## Maximum atomic spin moment and degree of spin polarisation near the Fermi level of crystals that contain ruthenium

Below are the maximum atomic spin moment and degree of spin polarisation near the Fermi level for 8 crystals that contain ruthenium. All values come from revTPSS calculations that I ran in VASP. The geometries come from an earlier relaxation with PBEsol.

| crystal | max. spin moment of an atom (μB) | degree of spin polarisation (%) |
|---|---|---|
| HfRuPb2O6 (I4/m) | 1.386 | 98.29 |
| AlRuBi2O6 (P4/mmm) | 0.780 | 26.63 |
| BaSrRu2O6 (Imm2) | 1.316 | 51.58 |
| Sr2HfRuO6 (I4/m) | 1.419 | 99.60 |
| CaRuO3 (I4/mcm) | 0.348 | 38.32 |
| Co2NiRu (Cmmm) | 1.441 | 27.45 |
| RuPbO3 (cubic perovskite) | 1.213 | 23.76 |
| V2RuBiO6 (R3) | 1.415 | 2.41 |

The maximum atomic spin moment ranges from 0.348 μB for CaRuO3 to 1.441 μB for Co2NiRu. Within this table, the degree of spin polarisation near the Fermi level does not follow the maximum atomic spin moment in either direction. The maximum atomic spin moment of Sr2HfRuO6, 1.419 μB, is close to that of Co2NiRu, 1.441 μB. Their degrees of spin polarisation near the Fermi level are not close: 99.60 % for Sr2HfRuO6 and 27.45 % for Co2NiRu.